Below you'll find 11 crystals of space group Cc that contain nitrogen with their density, effective electron mass and lattice parameter c. These are calculated values. The method was r2SCAN, run in the unnamed code. The mean atomic mass column comes straight from the formula, not from any calculation.

<table>
<tr><th>crystal</th><th>density (g/cm³)</th><th>electron mass (mₑ)</th><th>c (Å)</th><th>mean atomic mass (u)</th></tr>
<tr><td>Ge3Sn3N8</td><td>5.6</td><td>0.193</td><td>6.2732</td><td>49</td></tr>
<tr><td>SiGe5N8</td><td>5.0</td><td>0.300</td><td>5.8870</td><td>36</td></tr>
<tr><td>Ge2SiN4</td><td>5.1</td><td>0.304</td><td>5.7810</td><td>33</td></tr>
<tr><td>SiSnN2O</td><td>4.3</td><td>0.405</td><td>5.2113</td><td>38</td></tr>
<tr><td>ScAlInN3</td><td>4.8</td><td>0.442</td><td>5.2796</td><td>38</td></tr>
<tr><td>HfSi2N4</td><td>6.5</td><td>0.520</td><td>5.6902</td><td>42</td></tr>
<tr><td>Hf3Ge3N8</td><td>7.1</td><td>0.528</td><td>6.4214</td><td>62</td></tr>
<tr><td>HfSiN2O</td><td>5.5</td><td>0.534</td><td>5.3412</td><td>50</td></tr>
<tr><td>YScAlN3</td><td>4.1</td><td>0.832</td><td>5.0220</td><td>34</td></tr>
<tr><td>TiGeN2O</td><td>3.6</td><td>2.146</td><td>5.2408</td><td>33</td></tr>
<tr><td>ZrSiN2O</td><td>3.5</td><td>2.291</td><td>5.3464</td><td>33</td></tr>
</table>

Hf3Ge3N8 comes out with the largest lattice parameter c, 6.4214 Å. At the other end is YScAlN3, with 5.0220 Å. Crystals with a higher density mostly have a larger lattice parameter c as well. It is a tendency, not a strict rule. Compare SiSnN2O with ZrSiN2O. SiSnN2O has the higher density of the two, 4.3 g/cm³ against 3.5 g/cm³. Its lattice parameter c is still smaller, 5.2113 Å against 5.3464 Å. One limit applies to the whole list. The calculations do not show whether the crystals can be made, and some are only on paper.